# Crystals that contain nitrogen: densities of states near the Fermi level

This table covers 15 crystals that contain nitrogen. Its columns hold the densities of states near the Fermi level, which we obtain from WC calculations in SIESTA 5.4.2. Before these calculations, we relax the crystal structures with LDA. The mean atomic mass does not come from the calculations. It follows from the formula.

| crystal | structure | mean atomic mass (u) | DOS within 0.2 eV of the Fermi level (states/eV per atom) |
|---|---|---|---|
| Hf4CN2 | I4/mmm | 107.7 | 0.45 |
| HfN | rock salt | 96.2 | 0.29 |
| NbW2C2N | P3m1 | 83.1 | 0.21 |
| Zr2Hf3N5 | R-3m | 78.8 | 0.31 |
| TiRu2WN2 | P4mm | 77.0 | 0.70 |
| HfTiRu2N2 | P4mm | 76.1 | 1.18 |
| TiRu2MoN2 | P4mm | 62.3 | 0.77 |
| TiCrRu2N2 | P4mm | 55.0 | 1.23 |
| Zr2Mo3N5 | R-3m | 54.0 | 0.51 |
| Zr2Nb3N5 | R-3m | 53.1 | 0.41 |
| HfTi2CN2 | P-3m1 | 52.4 | 0.32 |
| Zr2Ti3N5 | R-3m | 39.6 | 0.38 |
| YSc2N3 | I4/mmm | 36.8 | 0.03 |
| Ti3NbN4 | R-3m | 36.6 | 0.42 |
| TiN | rock salt | 30.9 | 0.39 |

The density of states near the Fermi level does not follow the mean atomic mass in any clear way across these crystals. On average, the density of states near the Fermi level is 0.97 states/eV per atom for the 4 crystals that contain ruthenium and 0.34 states/eV per atom for the others. For TiCrRu2N2 and Zr2Mo3N5, the mean atomic mass is almost equal at 55.0 u and 54.0 u, whereas the density of states near the Fermi level comes to 1.23 states/eV per atom and 0.51 states/eV per atom. TiCrRu2N2 has the highest density of states near the Fermi level in the table, 1.23 states/eV per atom, and YSc2N3 has the lowest density of states near the Fermi level, 0.03 states/eV per atom.

Keep in mind that calculations like these do not reveal whether the crystals can all be made. Some of them exist only on paper.